# Results for crystals that contain strontium: Young's modulus and density

Using SevenNet with SevenNet-0, we obtained the Young's modulus and density of 9 crystals that contain strontium, listed in the table below.

\begin{tabular}{lrr}
\hline
crystal & Young's modulus (GPa) & density (g/cm³) \\
\hline
SrSn2PbO6 (P4/mmm) & 200.15 & 7.47 \\
BaSrCuWO6 (I-4) & 112.04 & 6.95 \\
Sr2ZrPbO6 (P4mm) & 96.27 & 6.13 \\
Ba2SrTi3O9 (P-3m1) & 244.23 & 5.60 \\
Sr4As2O (I4/mmm) & 49.29 & 4.37 \\
Sr5Zr3Si8 (C2) & 71.83 & 4.07 \\
BaSrI2F2 (P2\_1/m) & 16.79 & 4.03 \\
Rb2SrSnBr6 (P2\_1/c) & 15.96 & 3.61 \\
Sr2SiN2Cl2 (C2/m) & 43.01 & 3.11 \\
\hline
\end{tabular}

In most pairs of crystals, the one with the higher Young's modulus also has the higher density. Ba2SrTi3O9 and BaSrCuWO6 go against this tendency. Ba2SrTi3O9 has the higher Young's modulus (244.23 GPa against 112.04 GPa), yet its density, 5.60 g/cm³, is lower than that of BaSrCuWO6, 6.95 g/cm³. No crystal in the table exceeds the density of SrSn2PbO6, and none falls below that of Sr2SiN2Cl2. Crystals that contain oxygen (5 in the table) reach a mean density of 6.10 g/cm³, compared with 3.71 g/cm³ for the rest.